The table below gives the effective electron mass and density for 9 crystals that contain indium. All numbers come from PBE calculations run in VASP.

```
crystal	electron mass (mₑ)	density (g/cm³)
LuGaIn2O6 (R3)	0.2	7.57
InFe2BiO6 (R3)	1.4	7.24
LaGaIn2O6 (R3)	0.2	6.75
Sc2Ga3InN6 (Amm2)	0.1	6.24
Al3InO6 (R-3)	0.3	4.93
Ga7InAs3P5 (Cm)	0.1	4.52
Al6GaInB4As12 (P1)	0.1	4.33
Al2In3As2P3 (Cm)	0.1	4.23
Al4Ga2InAs6P (Cm)	0.1	4.17
```

Crystals with a higher density tend to have a larger effective electron mass as well. This is a general trend and not a strict rule. Comparing LuGaIn2O6 and Al3InO6 shows an exception. The density is higher for LuGaIn2O6 (7.57 g/cm³) than for Al3InO6 (4.93 g/cm³). The effective electron mass, however, is smaller for LuGaIn2O6 (0.2 mₑ) than for Al3InO6 (0.3 mₑ).

The calculated volumes come from PBE. They are usually slightly larger than measured. The densities are therefore slightly low. Calculations of this kind do not show whether all of these crystals can be made. Some of them exist only on paper.